We calculated band gaps for 11 crystals that contain silicon with SCAN+rVV10, using VASP 6.6.1. The table gives the results. The calculations use structures relaxed with HSE06. Mean atomic masses are taken from the formulas, not from the calculations.

| crystal | band gap (eV) | mean atomic mass (u) |
|---|---|---|
| MgSiO3 (Cmcm) | 5.983 | 20.1 |
| ZnSiO3 (R3c) | 4.475 | 28.3 |
| Si3GeC2 (Cmc2_1) | 1.367 | 30.2 |
| Zn4Si3GeO12 (R3) | 3.845 | 30.5 |
| Zn4SiGe3O12 (R3) | 2.754 | 35.0 |
| CdSiN2 (Pna2_1) | 1.991 | 42.1 |
| Li2HgSiSe4 (I-42m) | 1.506 | 69.8 |
| Li2HgSiSe4 (I-4) | 2.294 | 69.8 |
| Li2HgSiSe4 (Ama2) | 1.355 | 69.8 |
| Li2HgSiSe4 (Aem2) | 2.033 | 69.8 |
| SiTe2 (P4_12_12) | 1.006 | 94.4 |

The band gap is largest for MgSiO3, at 5.983 eV, and smallest for SiTe2, at 1.006 eV. Crystals with a higher mean atomic mass mostly have a smaller band gap. Against this tendency, Li2HgSiSe4 (I-4) has a higher mean atomic mass than Si3GeC2 (69.8 u against 30.2 u) and still a larger band gap (2.294 eV against 1.367 eV). Averaged over the 4 crystals that contain oxygen, the band gap is 4.264 eV. For the rest it is 1.650 eV. The mean atomic mass of Si3GeC2 (30.2 u) is close to that of Zn4Si3GeO12 (30.5 u), yet their band gap differs clearly, 1.367 eV against 3.845 eV.